**Computed outward shift of the neighbours and defect formation energy of niobium vacancies**

Here are 8 niobium vacancies with their outward shift of the neighbours and defect formation energy. None of these numbers were measured. They come from r2SCAN calculations run in VASP 6.6.1.

| crystal | crystal structure | defect | mean outward shift of neighbours (Å) | defect formation energy (eV) |
|---|---|---|---|---|
| TiNbMoSi6 | P2 | Nb vacancy, cell of 35 atoms | -0.071 | 3.97 |
| Nb3Ir | Pm-3n | Nb vacancy, cell of 31 atoms | -0.029 | 2.65 |
| TaNb3P4 | Cm | Nb vacancy (site 1 of 3), cell of 23 atoms | -0.013 | 4.69 |
| Nb2PC | P6_3/mmc | Nb vacancy, cell of 31 atoms | -0.012 | 3.65 |
| Nb2AsC | P6_3/mmc | Nb vacancy, cell of 31 atoms | -0.011 | 3.22 |
| Nb3Ge | Pm-3n | Nb vacancy, cell of 31 atoms | 0.005 | 1.83 |
| Nb3Al | Pm-3n | Nb vacancy, cell of 31 atoms | 0.021 | 1.96 |
| NbC | rock salt | Nb vacancy, cell of 53 atoms | 0.039 | 4.09 |

In this set, the defect formation energy does not track the outward shift of the neighbours. The two seem unrelated. The defect formation energy ranges from 1.83 eV for the Nb vacancy in Nb3Ge up to 4.69 eV for the Nb vacancy in TaNb3P4.